**Maximum zone-centre phonon frequency without LO shift, lattice parameter c and minimum optical phonon frequency across crystals of space group P312 that contain fluorine**

This table covers 8 crystals of space group P312 that contain fluorine. It shows maximum zone-centre phonon frequency without LO shift, lattice parameter c and minimum optical phonon frequency. These were computed with PET-MAD-S 1.6, using UPET 0.3.1. Unlike the other columns, the mean atomic mass is not computed. The formula gives it.

\begin{tabular}{lrrrr}
\hline
crystal & mean atomic mass (u) & max. phonon at Γ, no LO shift (cm⁻¹) & c (Å) & min. optical phonon at Γ (cm⁻¹) \\
\hline
BaGaAgF6 & 47.66 & 530.0 & 5.27 & -34.1 \\
BaGaCuF6 & 42.73 & 531.2 & 5.42 & -35.2 \\
BaNaGaF6 & 38.23 & 531.4 & 5.44 & 45.5 \\
BaLiGaF6 & 36.44 & 543.2 & 5.57 & 52.6 \\
LiZnAlF6 & 23.70 & 571.7 & 4.41 & 144.7 \\
CaLiAlF6 & 20.89 & 577.0 & 4.85 & 134.3 \\
LiMgAlF6 & 19.14 & 578.3 & 4.39 & 191.4 \\
SrLiAlF6 & 26.17 & 584.0 & 5.15 & 93.2 \\
\hline
\end{tabular}

The lattice parameter c ranges from 4.39 Å for LiMgAlF6 to 5.57 Å for BaLiGaF6. As a rule, a larger lattice parameter c comes with a lower minimum optical phonon frequency. The rule is not strict. The tendency does not hold for BaLiGaF6 and BaGaAgF6. The lattice parameter c is 5.57 Å for BaLiGaF6 and 5.27 Å for BaGaAgF6. The minimum optical phonon frequency is 52.6 cm⁻¹ for BaLiGaF6 and -34.1 cm⁻¹ for BaGaAgF6, so higher for BaLiGaF6. The table lists phonon frequencies. Negative numbers here mark imaginary frequencies. These show that the structure is unstable in this form. Not all of these crystals need to exist in practice. Calculations like these do not settle that, and some are only on paper.